Quantum ESPRESSO 7.5 was used with PBE to calculate the band gaps of 20 crystals of space group R3m. The table gives the results. The crystal structures were relaxed beforehand with rev-vdW-DF2. The mean atomic mass was worked out from the formula. The calculations did not produce it.

```
crystal,mean atomic mass (u),band gap (eV)
Sn2Bi2Te5,143.71,0.000
GeBi2Te4,143.00,0.294
SnBiSbTe4,137.12,0.231
GeBi2Te3Se,136.05,0.321
Ge2Bi2Te5,133.47,0.209
GeBiSbTe4,130.54,0.342
GeBi2Te2Se2,129.10,0.327
ScGe2BiSb2Te8,118.82,0.170
Sb2TeSe2,105.81,0.323
BiSb3Se6,104.81,0.000
GeSb2Se4,90.29,0.259
BiSb3S6,76.66,0.357
GePb3C6,76.63,0.000
GeSb2S4,63.48,0.194
Si3SnPbC3,55.77,0.000
Si3GeSnC3,38.95,0.000
MgGeO3,28.99,0.000
Si3GeC6,22.90,0.000
MgSiO3,20.08,0.431
BN,12.41,4.130
```

Here the band gap does not follow the mean atomic mass in any clear pattern.